The following table gives the shear modulus, volume per atom and band gap of 11 crystals of three elements, as calculated in the unnamed code with PBE.

```
crystal	shear modulus (GPa)	volume per atom (Å³)	band gap (eV)
TaPO4 (Cmcm)	83.7	11.31	0.000
In4P3N (P-43m)	32.4	23.52	0.000
Ni6Sn2P (P-62m)	43.5	13.50	0.000
Tl2WCl6 (Fm-3m)	5.2	28.38	0.000
AlNi6Sn2 (P-62m)	42.4	13.60	0.000
Zn2NiPt (Pmmm)	63.1	13.41	0.000
InAsO4 (Cmmm)	72.1	11.50	0.000
Ga3In2As5 (C2)	32.6	25.93	0.000
Y3GaN4 (P-43m)	33.0	16.63	0.423
CaMnSe2 (I4_1/amd)	30.1	23.07	0.895
HfGeO4 (I4_1/a)	89.7	10.64	4.074
```

The volume per atom and the shear modulus mostly move in opposite directions. A crystal with a larger volume per atom usually has a lower shear modulus. One exception: Ga3In2As5 has a larger volume per atom than CaMnSe2 (25.93 Å³ against 23.07 Å³), while the shear modulus of Ga3In2As5 is higher (32.6 GPa against 30.1 GPa). The 3 crystals that contain oxygen have a mean shear modulus of 81.8 GPa. For the others, the mean is 35.3 GPa.